Table of elastic constant C44, Debye temperature and Young's modulus for crystals that contain oxygen

Here 13 crystals that contain oxygen are compared by their elastic constant C44, Debye temperature and Young's modulus, each value calculated with PET-OMat-S as implemented in UPET.

```
crystal            structure  C44 (GPa)  elastic Debye temperature (K)  Young's modulus (GPa)
CdMoSnO6                P312       23.7                          352.9                   98.4
BaRuO3      cubic perovskite       77.4                          440.1                  182.7
CaCdFe4O8                R3m       40.1                          456.4                  129.2
Sc2FeRuO6                 R3       57.2                          501.7                  154.2
Ca3FeCu2O6            P4/mmm       31.0                          514.0                  147.2
LiAlC2O6                 R-3       20.2                          654.5                  119.6
SrCaTaAlO6             F-43m      102.4                          589.5                  250.8
Sr2GaSbO6              Fm-3m       98.1                          535.2                  216.2
ScVB2O6                  R-3       70.0                          724.9                  203.9
InFeBi2O6                 R3       38.4                          305.2                  104.8
KNiO2                  I-42d       19.3                          292.8                   45.1
NaFeSb2O6                 R3       31.1                          362.1                   82.9
VFeO3                    R32       68.8                          567.6                  180.2
```

As a rule, though not without exceptions, a higher Young's modulus goes together with a higher Debye temperature in this table. Against the tendency, BaRuO3 combines a higher Young's modulus than LiAlC2O6 (182.7 GPa against 119.6 GPa) with a Debye temperature that is lower (440.1 K against 654.5 K). Of all entries, ScVB2O6 shows the highest Debye temperature (724.9 K), while KNiO2 shows the lowest (292.8 K).